### Volume per atom and density of crystals of space group Pmmn

For 6 crystals of space group Pmmn, the table gives the volume per atom and density as calculated with PBE+D3(BJ) in VASP 6.6.1. The mean atomic mass follows from the chemical formula alone and did not need any calculation.

```
crystal	volume per atom (Å³)	mean atomic mass (u)	density (g/cm³)
Sb	28.6	122	7.065
PbO	20.3	112	9.125
BeTe	26.8	68	4.240
SnO	17.3	67	6.450
CrSBr	21.7	55	4.184
NiSi	11.3	43	6.399
```

At the top of the range of volume per atom is Sb with 28.6 Å³. At the bottom is NiSi with 11.3 Å³. In most cases, a crystal with a larger volume per atom also has a higher mean atomic mass. Against this tendency, BeTe has a larger volume per atom than PbO (26.8 Å³ against 20.3 Å³) and still a lower mean atomic mass (68 u against 112 u).